Calculated formation energy, mean nearest-neighbour distance and density of crystals of two elements

This table gives calculated formation energy, mean nearest-neighbour distance and density for 19 crystals of two elements. The calculations used rev-vdW-DF2 and were run in VASP 6.6.1. No calculation was needed for the mean atomic mass. It is fixed by each formula.

| crystal | structure | formation energy (eV/atom) | mean nearest-neighbour distance (Å) | density (g/cm³) | mean atomic mass (u) |
|---|---|---|---|---|---|
| CO2 | Cmce | -1.375 | 1.1744 | 1.7 | 14.7 |
| NaC12 | P6/mmm | -0.031 | 1.5274 | 2.3 | 12.9 |
| CaC2 | I4/mmm | -0.114 | 1.6912 | 2.3 | 21.4 |
| CuO | P4/nmm | -0.546 | 1.9460 | 5.6 | 39.8 |
| Ga2Se5 | C2/m | -0.385 | 2.4506 | 5.1 | 76.3 |
| AlCo | R-3m | -0.258 | 2.4747 | 5.9 | 43.0 |
| SiSe2 | CdI2 type | -0.323 | 2.4851 | 4.8 | 62.0 |
| MgCl2 | R-3m | -2.067 | 2.5064 | 2.4 | 31.7 |
| PdCl2 | R-3m | -0.374 | 2.5145 | 4.8 | 59.1 |
| MgSe2 | Pa-3 | -0.885 | 2.5157 | 4.5 | 60.7 |
| ZrSe3 | P2_1/m | -1.093 | 2.5707 | 5.7 | 82.0 |
| CuRu5 | P-6m2 | 0.089 | 2.6129 | 11.8 | 94.8 |
| GeS | zinc blende | -0.028 | 2.6230 | 3.1 | 52.3 |
| AlTe | R-3m | -0.375 | 2.6256 | 4.1 | 77.3 |
| CrTe2 | Pa-3 | -0.100 | 2.7108 | 7.2 | 102.4 |
| Ta5W | Cmmm | -0.024 | 2.8097 | 17.2 | 181.4 |
| BiS | P-3m1 | -0.384 | 2.8452 | 7.3 | 120.5 |
| PdBi2 | I4/mmm | -0.203 | 2.9811 | 11.7 | 174.8 |
| PbSe | P6_3/mmc | -0.425 | 2.9819 | 6.6 | 143.1 |

Ordering the crystals by rising mean atomic mass puts them roughly in order of rising density too. AlTe and AlCo go against this. AlTe has the higher mean atomic mass (77.3 u against 43.0 u), yet its density is lower (4.1 g/cm³ against 5.9 g/cm³). The volume per atom explains it. For AlTe it is 31.43 Å³, for AlCo only 12.15 Å³, so AlTe ends up less dense despite its heavier atoms.